The following 13 point defects in crystals that contain selenium were calculated with PET-OMAD-S, using UPET 0.3.1. For each crystal the table shows the maximum shift of a host atom and defect formation energy.

| crystal | crystal structure | defect | max. shift of a host atom (Å) | defect formation energy (eV) |
|---|---|---|---|---|
| Pt2TeSe3 | – | Te-on-Se antisite (site 1 of 3), sheet, cell of 24 atoms | 0.1 | 0.116 |
| ZnCdSeS | Pmm2 | Se-on-S antisite, +0.75% biaxial strain in the (100) plane, cell of 32 atoms | 0.1 | 0.190 |
| Cd2TeSe | P3m1 | Te-on-Se antisite, cell of 36 atoms | 0.2 | 0.329 |
| LiIn2CuSe4 | I-4 | Cu vacancy, cell of 31 atoms | 0.1 | 0.667 |
| Bi7AsSe4 | P3m1 | Se vacancy (site 1 of 4), cell of 35 atoms | 0.1 | 0.993 |
| LiSbSe2 | R-3m | Se vacancy, cell of 27 atoms | 0.3 | 1.792 |
| Zn2HgTe2Se | I-4m2 | Zn vacancy, cell of 29 atoms | 0.3 | 1.969 |
| Ta4GaSe8 | F-43m | Ga-on-Se antisite (3-fold site), cell of 26 atoms | 0.2 | 2.632 |
| Ir3Te4Se4 | P-1 | Se interstitial, cell of 34 atoms | 0.3 | 2.684 |
| ZnCd2Te2Se | P3m1 | Te vacancy (next to 1 Cd and 3 Zn), cell of 23 atoms | 0.9 | 2.810 |
| Mg2Zn2SeS3 | P3m1 | Se vacancy, cell of 31 atoms | 0.6 | 3.551 |
| Sc5As4Se | I4/m | Sc interstitial, cell of 31 atoms | 0.4 | 4.072 |
| Mg6SeS5 | P3m1 | S vacancy (site 2 of 5), cell of 35 atoms | 0.2 | 4.239 |

Crystals with a higher defect formation energy mostly have a larger maximum shift of a host atom as well, though this is a tendency and not a strict rule. The S vacancy in Mg6SeS5 and the Se vacancy in LiSbSe2 go against this trend. The S vacancy in Mg6SeS5 has the higher defect formation energy of the two (4.239 eV against 1.792 eV), yet its maximum shift of a host atom (0.2 Å) is smaller than that of the Se vacancy in LiSbSe2 (0.3 Å). Looking at the defect formation energy column, the largest value is 4.239 eV for the S vacancy in Mg6SeS5 and the smallest is 0.116 eV for the Te-on-Se antisite in Pt2TeSe3. We treat only neutral defects, and the defect energies assume that atoms are exchanged with the pure elements.